For 11 crystals of four elements, GPAW calculations at the PW91 level give the densities of states near the Fermi level shown below. The geometries come from an earlier relaxation with r2SCAN. Unlike the other columns, mean atomic mass is taken from the formula rather than calculated.

| crystal | structure | DOS within 0.2 eV of the Fermi level (states/eV per atom) | mean atomic mass (u) |
|---|---|---|---|
| InCuAu2Bi | P3m1 | 0.37 | 156.3 |
| Sr2LaTiO6 | Fm-3m | 0.77 | 45.8 |
| CaGeCO | P3m1 | 0.94 | 35.2 |
| Ag2PbPBr | Cmmm | 0.33 | 106.8 |
| KScPb2Se6 | Amm2 | 0.22 | 97.2 |
| Cd3BiAs2N | P-6m2 | 0.23 | 101.4 |
| InCuAu2Sb | P3m1 | 0.35 | 138.8 |
| Sr2LaHfO6 | Fm-3m | 0.71 | 58.9 |
| CaZrPd4P4 | C2/m | 0.34 | 68.1 |
| Sr2LaZrO6 | Fm-3m | 0.69 | 50.1 |
| BiP3Te4Se2 | Imm2 | 0.51 | 97.0 |

The highest density of states near the Fermi level belongs to CaGeCO (0.94 states/eV per atom), the lowest to KScPb2Se6 (0.22 states/eV per atom). The mean atomic mass is mostly lower where the density of states near the Fermi level is higher.

Against this tendency, the density of states near the Fermi level of InCuAu2Bi exceeds that of KScPb2Se6 (0.37 states/eV per atom against 0.22 states/eV per atom), while its mean atomic mass is higher: 156.3 u against 97.2 u. Mean density of states near the Fermi level: 0.78 states/eV per atom for the 4 crystals that contain oxygen, 0.34 states/eV per atom for the rest. Replacing one element by its heavier group neighbours gives no steady trend in density of states near the Fermi level: Sr2LaTiO6 0.77 states/eV per atom, Sr2LaZrO6 0.69 states/eV per atom, Sr2LaHfO6 0.71 states/eV per atom.